### Calculated density of states near the Fermi level and substitution energy of point defects in crystals that contain copper

This section collects density of states near the Fermi level and substitution energy for 15 point defects in crystals that contain copper. The values are results of PBEsol calculations carried out with VASP.

| crystal | crystal structure | defect | DOS within 0.4 eV of the Fermi level (states/eV per atom) | substitution energy (eV) |
|---|---|---|---|---|
| TiAl4Cu | Cmmm | Fe-doped, cell of 24 atoms | 0.502 | −0.802 |
| Al2Cu | I4/mcm | Fe-doped, cell of 24 atoms | 0.399 | −0.264 |
| CuAg5Sn2 | Pm | Au-doped, cell of 32 atoms | 0.269 | −0.150 |
| CdCuGe | Ima2 | As-doped, cell of 24 atoms | 0.346 | −0.040 |
| Cu4SbAs | P4mm | Ge-doped, cell of 24 atoms | 0.297 | 0.065 |
| Al4NiCu | P3m1 | Si-doped, cell of 24 atoms | 0.374 | 0.066 |
| Ti3Cu | Cu3Au type | V-doped, cell of 32 atoms | 1.435 | 0.132 |
| CuSn | NiAs type | Zn-doped, cell of 32 atoms | 0.316 | 0.254 |
| In2CuAu3 | P4mm | Ag-doped, cell of 24 atoms | 0.308 | 0.332 |
| CaCuO2 | P4/mmm | Sr-doped, cell of 32 atoms | 0.181 | 0.362 |
| Al2CuPt | P4mm | Ni-doped, cell of 32 atoms | 0.334 | 0.596 |
| AlCu | C2/m | Zn-doped, cell of 30 atoms | 0.206 | 0.724 |
| Ni4CuAuSn2 | R-3m | Fe-doped, cell of 32 atoms | 0.573 | 0.736 |
| Ni3Cu3Sb2 | P-4m2 | Pb-doped, cell of 32 atoms | 0.533 | 0.943 |
| YCuAsP | P4/nmm | Hf-doped, cell of 32 atoms | 0.179 | 0.973 |

In this table, the substitution energy and the density of states near the Fermi level show no clear relation to each other. The substitution energy ranges from −0.802 eV for Fe-doped TiAl4Cu to 0.973 eV for Hf-doped YCuAsP. The defects are treated as neutral. Atoms added or removed are exchanged with the pure elements, and the energies are given on that basis.